### Substitution energy, density of states near the Fermi level and distance to the site's neighbours for a set of point defects in crystals that contain arsenic

Below are the calculated substitution energy, density of states near the Fermi level and distance to the site's neighbours of 9 point defects in crystals that contain arsenic. All values were obtained with r2SCAN in the unnamed plane-wave code.

| crystal | crystal structure | defect | substitution energy (eV) | DOS within 0.4 eV of the Fermi level (states/eV per atom) | mean distance to neighbours (Å) |
|---|---|---|---|---|---|
| Al2Ga2AsPN2 | P2 | Si-doped, cell of 32 atoms | 2.31 | 0.153 | 2.36 |
| In8As5N3 | I-4m2 | Ge-doped, cell of 32 atoms | 1.22 | 0.184 | 2.62 |
| AlAs | NiAs type | Zn-doped, cell of 36 atoms | 0.90 | 0.231 | 2.65 |
| NbSiAs | P4/nmm | Bi-doped, cell of 24 atoms | 1.78 | 0.232 | 2.95 |
| Hf4BiAsP2 | P-6m2 | Ti-doped, cell of 32 atoms | 0.12 | 0.279 | 2.48 |
| GaNiPdAs | Pmn2_1 | Pt-doped, cell of 32 atoms | -0.19 | 0.333 | 2.68 |
| ZrAs | P6_3/mmc | Si-doped, cell of 32 atoms | 0.91 | 0.342 | 2.63 |
| BaPd2As2 | I4/mmm | Y-doped, cell of 25 atoms | -0.12 | 0.412 | 3.39 |
| ZrPdAs | P-62m | Hf-doped, cell of 27 atoms | 0.44 | 0.568 | 2.94 |

The density of states near the Fermi level ranges from 0.153 states/eV per atom for Si-doped Al2Ga2AsPN2 to 0.568 states/eV per atom for Hf-doped ZrPdAs. As a rule, though with exceptions, the crystals with a higher substitution energy have a lower density of states near the Fermi level. The tendency does not hold for Hf-doped ZrPdAs and Pt-doped GaNiPdAs. The substitution energy of Hf-doped ZrPdAs is higher, 0.44 eV against -0.19 eV, but its density of states near the Fermi level, 0.568 states/eV per atom, is higher than that of Pt-doped GaNiPdAs, 0.333 states/eV per atom. The 3 crystals that contain palladium have a mean density of states near the Fermi level of 0.438 states/eV per atom, the others one of 0.237 states/eV per atom.